### Calculated work function and net spin moment per atom of films that contain nickel

The table lists the work function and net spin moment per atom of 13 films that contain nickel, calculated with WC in SIESTA 5.4.2. Structures: relaxed with PBEsol before the calculations reported here.

| crystal | crystal structure | film | work function (eV) | net moment per atom (μB) |
|---|---|---|---|---|
| Fe5Co4Ni(110) | P4/mmm | 5.9 Å | 4.67 | 2.187 |
| MnNi(110) | CsCl type | 8.1 Å | 4.50 | 2.173 |
| FeCo2Ni(100) | I-4m2 | 3.5 Å | 4.34 | 1.812 |
| Mn2Co3Ni3(111) | – | 8 Å, Co at the surface | 4.93 | 1.645 |
| MnNi3(111) | – | 8 Å, Ni at the surface | 4.80 | 1.272 |
| Mn2Ni3Pd3(111) | – | 8 Å, Pd at the surface | 5.16 | 1.183 |
| Fe3NiP2(100) | Pmn2_1 | 3.5 Å | 4.42 | 1.076 |
| MnGaNi2(100) | I4/mmm | 7.5 Å | 4.33 | 1.057 |
| Ni3Pd(110) | Pmmm | 6.2 Å | 5.00 | 0.643 |
| NiPt(110) | P4/mmm | 9.5 Å | 5.29 | 0.555 |
| NiPd(001) | C2/m | 13.0 Å | 4.95 | 0.544 |
| CoNi3B2(110) | Fmm2 | 3.6 Å | 4.50 | 0.246 |
| NiCu(110) | C2/m | 9.5 Å | 4.33 | 0.185 |

Here the work function does not follow the net spin moment per atom in any clear pattern. Those that contain iron, 3 in all, average 1.692 μB in net spin moment per atom. The remaining crystals average 0.950 μB. At 2.187 μB, the net spin moment per atom of Fe5Co4Ni(110) is the largest. At 0.185 μB, that of NiCu(110) is the smallest.